**Crystals of space group I-4m2 that contain germanium compared by lattice parameter a and minimum direct gap**

For 7 crystals of space group I-4m2 that contain germanium, lattice parameter a and minimum direct gap were computed using GFN1-xTB in tblite 0.8.0, and the results are collected below. The column for mean atomic mass is taken from the formula of each crystal.

```
crystal,a (Å),minimum direct gap (eV),mean atomic mass (u)
Si4GeC5,3.189,2.292,24.5
Si6GeC7,3.183,2.148,23.2
Si2Ge,4.013,0.556,42.9
Si5Ge,3.990,0.481,35.5
Si4Ge5Sn,4.082,0.275,59.4
Si4Ge5Pb,4.104,0.252,68.3
Si5Ge4C,3.854,0.245,44.3
```

The lattice parameter a mostly follows the mean atomic mass: the higher the one, the larger the other, with some exceptions. Si5Ge4C and Si2Ge go against this: Si5Ge4C has the higher mean atomic mass (44.3 u against 42.9 u), yet its lattice parameter a is smaller, 3.854 Å against 4.013 Å.